# Table of substitution energy and change in volume per atom for zirconium-doped crystals that contain carbon

This entry covers 6 zirconium-doped crystals that contain carbon. Their substitution energy and change in volume per atom were calculated with PBE, using VASP 6.6.1.

| crystal | crystal structure | defect | substitution energy (eV) | change in volume (%) |
|---|---|---|---|---|
| TiTa3C4 | Pm-3m | Zr-doped, cell of 32 atoms | 0.171 | 1.35 |
| HfC | rock salt | Zr-doped, cell of 32 atoms | 0.201 | 0.26 |
| HfTiC2 | R-3m | Zr-doped, cell of 28 atoms | 0.079 | 1.91 |
| Hf2Ta2CN3 | P-6m2 | Zr-doped, cell of 32 atoms | −0.017 | 0.23 |
| Hf3TaC2N2 | R-3m | Zr-doped, cell of 32 atoms | 0.011 | 0.23 |
| Ti3CN2 | P-3m1 | Zr-doped, cell of 24 atoms | 0.295 | 2.48 |

Averaged over the 3 crystals that contain titanium, the change in volume per atom is 1.91 %. Averaged over all others, it is 0.24 %. Sorting by change in volume per atom roughly sorts by substitution energy in the same direction. The match is not exact. Zr-doped HfTiC2 and Zr-doped HfC do not fit the tendency. The change in volume per atom is 1.91 % for Zr-doped HfTiC2 and 0.26 % for Zr-doped HfC. The substitution energy is 0.079 eV for Zr-doped HfTiC2 and 0.201 eV for Zr-doped HfC, so the substitution energy of Zr-doped HfTiC2 is lower. Only neutral defects are considered. Their energies assume exchange of atoms with the pure elements.